**Calculated minimum direct gaps for crystals of three elements**

For 11 crystals of three elements, we compute the minimum direct gaps with PBE, using CP2K, and collect the results in the table below. The mean atomic mass does not come from the calculations. It follows directly from the chemical formula.

```
crystal,minimum direct gap (eV),mean atomic mass (u)
Cs4RbF5 (C2/m),5.49,71.2
SnPbC2 (P3m1),0.24,87.5
La2SO2 (P-3m1),3.47,68.4
Hf3Ge3N8 (R3),1.24,61.8
HfZnSb2 (R3m),1.09,121.8
AlB3N4 (P3m1),4.89,14.4
KIO4 (I4_1/a),2.57,38.3
Al8As7P (Pm),1.49,48.2
Na5I2Cl3 (C2/m),3.49,47.5
Mg4As2O9 (P-3),1.36,26.1
LiBS2 (R3m),1.05,20.5
```

At 5.49 eV, the minimum direct gap of Cs4RbF5 is the largest minimum direct gap in the table. The smallest minimum direct gap belongs to SnPbC2, with 0.24 eV. For this set of crystals, knowing the mean atomic mass tells us little about the minimum direct gap.